Table of band gap and electron affinity for films that contain indium

This table gives band gap and electron affinity for 10 films that contain indium. They were computed in GPAW 26.7.0 at the PBE0@PBE level. Structures used here come from an earlier relaxation with PBE.

```
crystal          crystal structure    film  band gap (eV)  electron affinity (eV)
GaInP2(11-20)                  R3m   4.1 Å          3.318                    3.00
InP(110)               zinc blende   6.3 Å          1.930                    4.02
Al2GaInN4(010)                  Cm   8.1 Å          3.221                    3.45
GaIn2N3(100)                Cmc2_1  15.6 Å          1.819                    4.43
InAlN2(110)                  I-42d   5.0 Å          2.405                    3.85
AlGa2InP4(010)                  Cm   4.0 Å          3.406                    3.07
AlIn2As3(100)                I-4m2   4.3 Å          2.898                    3.04
YAl2InN4(11-20)               P3m1   5.1 Å          2.505                    2.82
In2O3(0001)                   R-3c   4.9 Å          3.273                    3.93
Ga3In2P5(100)                 Imm2   6.0 Å          1.903                    4.21
```

The largest electron affinity in the table belongs to GaIn2N3(100), at 4.43 eV, and the smallest to YAl2InN4(11-20), at 2.82 eV. Where the band gap is larger, the electron affinity is mostly smaller. AlGa2InP4(010) departs from this pattern relative to YAl2InN4(11-20). Its band gap is larger, 3.406 eV against 2.505 eV, while its electron affinity is larger, 3.07 eV against 2.82 eV. In2O3(0001) compared with AlIn2As3(100) gives a second exception. Its band gap is larger (3.273 eV against 2.898 eV), and its electron affinity is nevertheless larger (3.93 eV against 3.04 eV). Although their band gaps are close (3.318 eV for GaInP2(11-20), 3.273 eV for In2O3(0001)), the electron affinity of GaInP2(11-20) is 3.00 eV and that of In2O3(0001) is 3.93 eV. Averaged over the 5 crystals that contain aluminium, the electron affinity is 3.25 eV. For the rest it is 3.92 eV.